Films with (100) faces that contain oxygen: calculated mean nearest-neighbour distance, electron affinity, band gap and ionisation energy

For 13 films with (100) faces that contain oxygen, we calculated the mean nearest-neighbour distance, electron affinity, band gap and ionisation energy using r2SCAN as implemented in the unnamed code, and the results are collected here.

| crystal | crystal structure | film | mean nearest-neighbour distance (Å) | electron affinity (eV) | band gap (eV) | ionisation energy (eV) |
|---|---|---|---|---|---|---|
| Zn3CdO4(100) | – | 11 Å, Cd at the surface | 1.95 | 4.51 | 1.0 | 5.50 |
| Hf2Ti2SeO7(100) | – | 12 Å, Se at the surface | 1.96 | 4.71 | 1.5 | 6.21 |
| Sr2GaSbO6(100) | I4/m | 11.0 Å | 2.03 | 4.66 | 1.6 | 6.25 |
| HfSnO4(100) | Cmmm | 13.6 Å | 2.02 | 5.73 | 2.1 | 7.78 |
| SnO2(100) | rutile | 7.2 Å | 2.02 | 6.12 | 2.2 | 8.28 |
| SnSiO4(100) | I-4 | 10.5 Å | 1.68 | 5.04 | 3.0 | 8.05 |
| Sr2TaGaO6(100) | I4/m | 8.3 Å | 2.02 | 2.50 | 3.6 | 6.05 |
| CdSO4(100) | Pmn2_1 | 13.0 Å | 1.60 | 4.30 | 3.6 | 7.92 |
| HfTiO4(100) | – | 12 Å, O at the surface | 1.89 | 3.60 | 3.9 | 7.53 |
| SrHfO3(100) | Pnma | 11.6 Å | 2.11 | 1.83 | 4.2 | 6.05 |
| Li2GeO3(100) | Cmc2_1 | 9.7 Å | 1.79 | 1.94 | 4.5 | 6.46 |
| LaClO(100) | P4/nmm | 10.3 Å | 2.58 | 1.25 | 4.5 | 5.77 |
| ThHfSi2O8(100) | I-4m2 | 10.3 Å | 1.73 | 2.55 | 4.7 | 7.28 |

As a general tendency, the electron affinity is smaller in crystals whose band gap is larger. An exception appears for SnO2(100) and Zn3CdO4(100), where SnO2(100) has the larger band gap (2.2 eV against 1.0 eV) but a larger electron affinity (6.12 eV against 4.51 eV). The band gap ranges from 1.0 eV for Zn3CdO4(100) to 4.7 eV for ThHfSi2O8(100).